## Crystals that contain bromine compared by Young's modulus, minimum optical phonon frequency and Debye temperature

For 15 crystals that contain bromine, the Young's modulus, minimum optical phonon frequency and Debye temperature were calculated with PET-OMat-S in UPET, and the results are collected below. Only the mean atomic mass is not a calculated result. It is obtained from the formula.

| crystal | structure | Young's modulus (GPa) | mean atomic mass (u) | min. optical phonon at Γ (cm⁻¹) | elastic Debye temperature (K) |
|---|---|---|---|---|---|
| ZnTl2Br4 | P2_1 | 8.85 | 113.4 | 20.52 | 81.2 |
| Cs2NiBrCl5 | I4mm | 11.09 | 64.6 | 44.21 | 117.2 |
| Cs2Cu2IBr5 | Fmm2 | 13.64 | 91.9 | 19.50 | 111.6 |
| K2CuPbBr6 | Fm-3m | 15.76 | 82.8 | -37.43 | 122.5 |
| CaMgAsBr | Pmm2 | 17.97 | 54.8 | 60.39 | 161.8 |
| NaHgBr2 | R-3m | 19.68 | 95.8 | 32.18 | 126.7 |
| Ag3BrCl2 | Immm | 22.36 | 79.1 | 35.06 | 139.9 |
| Ni2BiBr | P-4m2 | 30.21 | 101.6 | 60.25 | 142.5 |
| Ba2PBr | R-3m | 36.73 | 96.4 | 56.75 | 183.7 |
| La3CoBr3 | Pm-3m | 60.47 | 102.2 | -48.13 | 219.9 |
| La5Pb3Br | P6_3/mcm | 64.74 | 155.1 | 31.77 | 186.3 |
| Pd2Sb2PBr | P2_1 | 65.77 | 94.5 | 43.97 | 219.4 |
| Co2BrN | P3m1 | 71.41 | 52.9 | 96.60 | 290.9 |
| NaTiBrN | R3m | 90.73 | 41.2 | 82.11 | 382.1 |
| MnPBr | Pca2_1 | 106.68 | 55.3 | 84.50 | 357.0 |

- At 382.1 K, the Debye temperature of NaTiBrN is the highest in the table. At the other end stands ZnTl2Br4, whose Debye temperature of 81.2 K is the lowest.
- The Debye temperature and the Young's modulus largely go together: a higher Debye temperature usually comes with a higher Young's modulus.
- CaMgAsBr and Ag3BrCl2 provide a counterexample. The Debye temperature of CaMgAsBr is higher (161.8 K against 139.9 K), but the Young's modulus of CaMgAsBr is lower (17.97 GPa against 22.36 GPa).

The phonon frequencies are listed in the table, where an imaginary frequency appears as a negative value. A structure with such a value is not stable in this form.